## Computed band gap, density and mean nearest-neighbour distance of crystals that contain oxygen

Here are band gap, density and mean nearest-neighbour distance for 17 crystals that contain oxygen. The calculations used PBE+D3(BJ) and were carried out in GPAW 26.7.0. The column of mean atomic mass comes from the chemical formula alone.

```
crystal      structure  band gap (eV)  mean atomic mass (u)  density (g/cm³)  mean nearest-neighbour distance (Å)
SiCO4             P6_3            6.1                  17.3            2.468                                1.419
AlGaO3          Pmn2_1            2.2                  28.9            3.461                                1.763
SiGeN2O             Cc            3.6                  28.9            3.733                                1.713
MgZn2O3           P3m1            1.3                  33.8            4.682                                1.979
NiO2              I4/m            0.4                  30.2            4.705                                1.859
Se5O                C2            0.6                  68.5            4.927                                2.154
AlGaO3             R-3            3.8                  28.9            5.121                                1.898
SbOF            Pna2_1            3.5                  52.3            5.234                                1.999
SrZrI2O2          P4mm            1.1                  77.4            5.566                                2.566
CeTeO     half-Heusler            0.7                  94.6            6.330                                2.891
CeSeO     half-Heusler            0.9                  78.4            6.339                                2.714
ZnCd3O4          P-43m            0.0                  58.3            6.366                                2.072
Cu3AuO8           Amm2            0.0                  43.0            6.498                                1.928
ZrHfTeO3          Pmm2            0.8                  74.2            6.979                                2.178
Bi2Se2O         P4/nmm            0.7                 118.4            8.270                                2.589
Ta4Se7O           P3m1            0.0                 107.7            8.985                                2.516
HgO             P3_121            1.2                 108.3           10.693                                2.069
```

- The mean nearest-neighbour distance ranges from 1.419 Å for SiCO4 to 2.891 Å for CeTeO.
- Crystals with a larger mean nearest-neighbour distance mostly have a higher mean atomic mass as well.
- Compare SrZrI2O2 with HgO. The mean nearest-neighbour distance of SrZrI2O2, 2.566 Å, is larger than the 2.069 Å of HgO. The mean atomic mass of SrZrI2O2, 77.4 u, is lower than the 108.3 u of HgO. This goes against the tendency.
- SrZrI2O2 and Bi2Se2O share almost the same mean nearest-neighbour distance: 2.566 Å against 2.589 Å. Their mean atomic mass differs clearly: 77.4 u against 118.4 u.

Some crystals in this set exist only on paper. Calculations of this kind cannot tell which ones can be made.